# Calculated elastic constant C11 and density of crystals that contain zinc

Calculations with rigid-ion Morse, run in LAMMPS, supplied the elastic constant C11 and density of the 16 crystals that contain zinc collected in the table below.

```
crystal         structure  C11 (GPa)  density (g/cm³)
MgZn4O5             I-4m2     216.32            5.172
CaZn5O6              P31m     183.05            5.116
ZnO             rock salt     326.48            7.463
Zn4SiSnO8             I-4     139.35            5.139
Zn2GeO4             I-42d     150.25            5.265
MnZnO2               P3m1     155.65            4.978
Mg2Zn2GeSn3O12         R3     305.77            6.066
MgTiZnSnO6             R3     306.29            5.371
Nd2TiZnO6          P4/mmm     287.57            6.707
ZrZn2GeO6              R3     362.44            6.205
CaZn2O3            I4/mmm     234.59            5.520
ZnO              wurtzite     213.15            5.810
ZnO              P4_2/mnm     141.82            5.563
MnZnSn2O6              R3     275.39            6.454
ZnCoO2               P3m1     190.82            5.502
Sc2ZnGeO6           P-6m2     178.42            4.674
```

- The highest density in the table belongs to ZnO (rock salt), at 7.463 g/cm³, while Sc2ZnGeO6 sits at the other end with 4.674 g/cm³.
- Broadly speaking, a higher density goes hand in hand with a higher elastic constant C11 in this table.
- The trend does not always hold. ZnO (P4_2/mnm) has a higher density than MgZn4O5 (5.563 g/cm³ against 5.172 g/cm³), yet its elastic constant C11 is lower: 141.82 GPa compared with 216.32 GPa.
- Close as CaZn2O3 and ZnO (P4_2/mnm) are in density (5.520 g/cm³ and 5.563 g/cm³), they stand well apart in elastic constant C11: 234.59 GPa for CaZn2O3, 141.82 GPa for ZnO (P4_2/mnm).